Here are 6 crystals with the zinc-blende structure. The columns show density and lattice parameter a. These are calculated values. The method is RPBE+D3(BJ), and the program is GPAW 26.7.0. The mean atomic mass comes straight from the chemical formula. It is not part of the calculations.

| crystal | density (g/cm³) | a (Å) | mean atomic mass (u) |
|---|---|---|---|
| BN | 3.6 | 3.575 | 12.4 |
| ZnS | 4.4 | 5.264 | 48.7 |
| AlAs | 4.0 | 5.513 | 51.0 |
| CdS | 5.2 | 5.708 | 72.2 |
| MgTe | 4.3 | 6.170 | 76.0 |
| HgS | 8.0 | 5.782 | 116.3 |

A higher density mostly goes with a higher mean atomic mass. The link is not strict. Not every pair fits. ZnS has the higher density, 4.4 g/cm³ compared with 4.0 g/cm³ for AlAs. Its mean atomic mass, 48.7 u, is lower than the 51.0 u of AlAs.

Density depends on two things: mean atomic mass and volume per atom. AlAs wins on mass, since its atoms are heavier. It loses on volume, at 20.9 Å³ against 18.2 Å³ for ZnS. The volume wins, so AlAs is less dense. Split the table into two groups. The 3 crystals that contain sulfur have a mean density of 5.9 g/cm³. The rest average 4.0 g/cm³.